## Computed densities of states near the Fermi level of crystals that contain silver

Calculated here with RPBE in VASP 6.6.1: densities of states near the Fermi level of 15 crystals that contain silver, one row per crystal. The geometries used here come from an earlier relaxation with PBEsol. For reference, the mean atomic mass is read off the formula rather than calculated.

| crystal | DOS within 0.2 eV of the Fermi level (states/eV per atom) | mean atomic mass (u) |
|---|---|---|
| Co2Cu2Ag (C2/m) | 0.94 | 70.57 |
| CaHfAg2Sn4 (P4/mmm) | 0.41 | 113.64 |
| Ag4Se3 (R-3m) | 0.63 | 95.48 |
| NiCu2Ag3Sn2 (Amm2) | 0.41 | 93.35 |
| MgAg7 (P-6m2) | 0.31 | 97.42 |
| AlCoAg (I4mm) | 0.47 | 64.59 |
| Ag4Te3 (R-3m) | 0.55 | 116.33 |
| HfAg2PbO4 (P-3m1) | 0.41 | 83.18 |
| Mn2NiAgSb2 (R3m) | 0.30 | 86.66 |
| KVAg2F6 (Fm-3m) | 0.81 | 41.98 |
| AgPt3 (Cu3Au type) | 0.90 | 173.28 |
| AlAg (R-3m) | 0.34 | 67.43 |
| Mn3Ni2AgP3 (Amm2) | 0.64 | 53.67 |
| AgPtRhBi (F-43m) | 0.78 | 153.71 |
| Zn4Ag2AuPt (Pmmm) | 0.29 | 108.66 |

For this set, density of states near the Fermi level shows no obvious dependence on mean atomic mass. Range of density of states near the Fermi level: from 0.29 states/eV per atom for Zn4Ag2AuPt up to 0.94 states/eV per atom for Co2Cu2Ag. Some of these crystals exist only on paper, and the calculations here do not show which of them can be made.